For 20 films with (001) faces, work function and density of states near the Fermi level were calculated with r2SCAN in VASP and are tabulated below. Structures were relaxed beforehand with PBE.

\begin{tabular}{lrrrr}
\hline
crystal & crystal structure & film & work function (eV) & DOS within 0.2 eV of the Fermi level (states/eV per atom) \\
\hline
ZrHfN2(001) & I4\_1/amd & 6.8 Å & 2.12 & 0.35 \\
HfN(001) & rock salt & 6.8 Å & 2.13 & 0.31 \\
Nb5CN4(001) & I4/m & 8.8 Å & 3.25 & 0.48 \\
Nb(001) & bcc & 16.5 Å & 3.51 & 1.29 \\
Fe(001) & bcc & 9.9 Å & 3.73 & 0.68 \\
Ta2VC3(001) & Immm & 18.6 Å & 3.92 & 0.49 \\
ZrTa2Si6(001) & C222 & 6.7 Å & 4.08 & 0.80 \\
MoSi(001) & P2\_13 & 7.3 Å & 4.19 & 0.68 \\
PdBi2(001) & C2/m & 5.6 Å & 4.23 & 0.53 \\
ZrSi2(001) & Cmcm & 3.7 Å & 4.24 & 0.49 \\
AlCu(001) & Pmmn & 15.5 Å & 4.26 & 0.33 \\
Ta2NbGe6(001) & C222 & 6.8 Å & 4.42 & 0.91 \\
IrTe2(001) & C2/m & 9.0 Å & 4.60 & 0.28 \\
CoIrSiGe(001) & P2\_1 & 9.6 Å & 4.76 & 0.71 \\
NiSi(001) & P2\_13 & 11.3 Å & 4.80 & 0.34 \\
CoNi2Si6(001) & Immm & 17.1 Å & 4.81 & 0.16 \\
PdSbS(001) & P2\_13 & 9.4 Å & 4.91 & 0.43 \\
NiAsSe(001) & P2\_13 & 8.8 Å & 4.94 & 0.47 \\
W2MoSi6(001) & – & 10 Å, W at the surface & 4.98 & 0.48 \\
NbPS(001) & Immm & 18.0 Å & 5.19 & 0.40 \\
\hline
\end{tabular}

Sorting by density of states near the Fermi level reveals no consistent pattern in the work function. Crystals that contain nitrogen (3 in total) average 2.50 eV in work function, the others 4.45 eV. The work function is largest for NbPS(001), at 5.19 eV, and smallest for ZrHfN2(001), at 2.12 eV.